Each of the 6 point defects in crystals that contain germanium below appears with its distance to the site's neighbours and change in volume per atom, computed with PBEsol in GPAW.

```
crystal   crystal structure                                            defect  mean distance to neighbours (Å)  change in volume (%)
GeO2               P4_2/mnm  6.25% F, −1.6% biaxial strain in the (001) plane                             2.05                  2.34
Ge3Sn                 P-4m2                                          4.17% Al                             2.50                  0.01
Ge11Sn5                P3m1                                          6.67% Bi                             2.73                  0.77
NiPdSiGe               Pmm2                                            25% Sn                             2.69                  3.23
SiGe                   P3m1                        Sb-doped, cell of 48 atoms                             2.63                  1.31
Si8Ge7C                Amm2                                          7.14% Sb                             2.55                  1.26
```

The distance to the site's neighbours ranges from 2.05 Å for GeO2 with 6.25% F to 2.73 Å for Ge11Sn5 with 6.67% Bi. Sorting the entries by change in volume per atom gives no recognizable pattern in the distance to the site's neighbours.